**Crystals of space group P-4m2: calculated Poisson's ratio, shear modulus, longitudinal speed of sound and volume per atom**

We calculated the Poisson's ratio, shear modulus, longitudinal speed of sound and volume per atom of 14 crystals of space group P-4m2 with PET-MAD-S 1.6+D3(BJ), using UPET, and the results are collected in the following table.

```
crystal     Poisson's ratio  shear modulus (GPa)  longitudinal speed of sound (km/s)  volume per atom (Å³)
GaBN2                  0.23                179.2                               9.752                  8.29
Li2Zn2AsP              0.18                 53.3                               5.581                 15.89
GePbC2                 0.23                 85.1                               5.372                 14.91
GaInP2                 0.27                 39.4                               5.285                 22.54
GaInAs2                0.27                 32.1                               4.327                 25.16
In4SbAsP2              0.31                 25.5                               4.170                 28.10
MgHgS2                 0.38                 15.9                               3.999                 23.94
InAlSb2                0.30                 22.3                               3.918                 31.61
ZnHgS2                 0.37                 19.6                               3.896                 22.26
LiIn3P2Te2             0.30                 19.3                               3.729                 28.45
GaInSb2                0.28                 23.8                               3.708                 31.37
Mg2ZnCdTe4             0.33                 15.3                               3.565                 32.04
Cd2TeSe                0.36                 13.5                               3.293                 31.42
Hg2SeS                 0.39                 12.3                               2.987                 27.45
```

Among the crystals considered, Hg2SeS has the highest Poisson's ratio (0.39) and Li2Zn2AsP the lowest (0.18). As a rule, though not without exceptions, crystals whose Poisson's ratio is higher have a lower shear modulus. Not all crystals follow this pattern. The Poisson's ratio is higher for MgHgS2 (0.38) than for Cd2TeSe (0.36), whereas the shear modulus of MgHgS2 (15.9 GPa) is higher than that of Cd2TeSe (13.5 GPa).